Here you will find 9 films with (101) faces, each with its work function and density of states near the Fermi level as calculated in CP2K 2026.2 at the PBE level. The crystal structures were relaxed with PBEsol before these calculations.

```
crystal       crystal structure    film  work function (eV)  DOS within 0.2 eV of the Fermi level (states/eV per atom)
HfWO4(101)               P4/mmm   5.7 Å               3.745                                                      0.685
LaRu2P2(101)             I4/mmm  11.3 Å               4.733                                                      0.629
CoSn2(101)               I4/mcm   6.1 Å               4.303                                                      0.729
WMoSi4(101)              P4/mmm  11.9 Å               5.115                                                      0.419
Zr2Ni(101)               I4/mcm  10.0 Å               3.537                                                      1.133
PtPb4(101)               P4/nbm   4.4 Å               3.867                                                      0.482
AgAu(101)                P4/mmm  11.7 Å               4.865                                                      0.283
WSi2(101)                I4/mmm  11.9 Å               5.161                                                      0.418
CoMo2(101)               I4/mcm   3.7 Å               3.636                                                      1.538
```

CoMo2(101) has the highest density of states near the Fermi level in the table, at 1.538 states/eV per atom, and AgAu(101) the lowest, at 0.283 states/eV per atom. A larger work function tends to come with a lower density of states near the Fermi level in this table. LaRu2P2(101) does not fit this tendency. Its work function is larger than that of PtPb4(101) (4.733 eV against 3.867 eV), yet its density of states near the Fermi level is higher (0.629 states/eV per atom against 0.482 states/eV per atom).